## Calculated transverse speed of sound, elastic constant C13, Poisson's ratio and longitudinal speed of sound of crystals that contain yttrium

For 11 crystals that contain yttrium, the transverse speed of sound, elastic constant C13, Poisson's ratio and longitudinal speed of sound were calculated with MACE-MPA-0 using MACE 0.3.16 and are given below.

```
crystal     structure  transverse speed of sound (km/s)  C13 (GPa)  Poisson's ratio  longitudinal speed of sound (km/s)
LaY2ScO6           R3                               3.4       76.5           0.2978                               6.337
YPtSn2         P4/mmm                               1.7       70.7           0.3496                               3.595
YInS2             R3m                               2.0       12.8           0.2603                               3.465
Y4InN5           R-3m                               4.0       78.3           0.2379                               6.790
Y2CO             R-3m                               3.7       58.7           0.2436                               6.399
YGa2InO6        P-3m1                               3.4      127.8           0.3125                               6.566
YScN2          P4/mmm                               5.3       94.1           0.1916                               8.597
Y2Si3N4O3     P-42_1m                               4.7       91.1           0.2656                               8.305
YBi2ClO4       P4/mmm                               1.9       32.0           0.3235                               3.770
YSc2Al2As5        R3m                               2.7       54.4           0.3010                               5.116
YInSeO            R3m                               2.2       28.4           0.2923                               3.977
```

A higher longitudinal speed of sound mostly goes with a higher elastic constant C13. Compared with YGa2InO6, Y2Si3N4O3 has a higher longitudinal speed of sound, 8.305 km/s against 6.566 km/s, and nevertheless a lower elastic constant C13, 91.1 GPa against 127.8 GPa. The 3 crystals that contain nitrogen have a mean elastic constant C13 of 87.8 GPa, the others one of 57.7 GPa. Among these crystals, the elastic constant C13 of YGa2InO6 is highest, at 127.8 GPa. That of YInS2 is lowest, at 12.8 GPa.